### A table of substitution energy and maximum gap near the Fermi level for silicon-doped crystals

Collected here are 11 silicon-doped crystals together with their substitution energy and maximum gap near the Fermi level, as calculated in GPAW with r2SCAN.

| crystal | crystal structure | defect | substitution energy (eV) | max. gap near the Fermi level (eV) |
|---|---|---|---|---|
| Al2BAs3 | P3m1 | Si-doped, cell of 36 atoms | −0.752 | 0.247 |
| GaB2As3 | P3m1 | Si-doped, cell of 24 atoms | 0.888 | 0.248 |
| Al5B2As5P2 | R3m | Si-doped, cell of 42 atoms | 1.781 | 0.780 |
| AlIn2N3 | P3m1 | Si-doped, cell of 24 atoms | 1.841 | 0.435 |
| CuBS2 | I-42d | Si-doped, cell of 32 atoms | 1.918 | 1.867 |
| Al5As3P2 | R3m | Si-doped, cell of 30 atoms | 2.183 | 1.622 |
| B3AsP2 | Pmm2 | Si-doped, cell of 24 atoms | 2.331 | 1.027 |
| Al4SbP3 | Cm | Si-doped, cell of 32 atoms | 2.413 | 0.799 |
| BN | – | Si-doped, sheet, cell of 32 atoms | 3.125 | 2.353 |
| ZnS | zinc blende | Si-doped, cell of 32 atoms | 3.597 | 1.442 |
| B12AsP | R3m | Si-doped, cell of 56 atoms | 4.187 | 2.336 |

At 4.187 eV, the substitution energy of Si-doped B12AsP is the highest in the table. At the other end stands Si-doped Al2BAs3, whose substitution energy of −0.752 eV is the lowest. The substitution energy and the maximum gap near the Fermi level largely go together: a higher substitution energy usually comes with a larger maximum gap near the Fermi level. Not every pair fits, however. Compared with Si-doped CuBS2, Si-doped Al4SbP3 has the higher substitution energy, 2.413 eV against 1.918 eV, and still its maximum gap near the Fermi level of 0.799 eV is smaller than the 1.867 eV of Si-doped CuBS2. If we separate the 5 crystals that contain aluminium from the rest, their mean substitution energy is 1.493 eV, compared with 2.674 eV for the rest. Here the defects carry no charge, and the energies refer to exchanging atoms with the pure elements.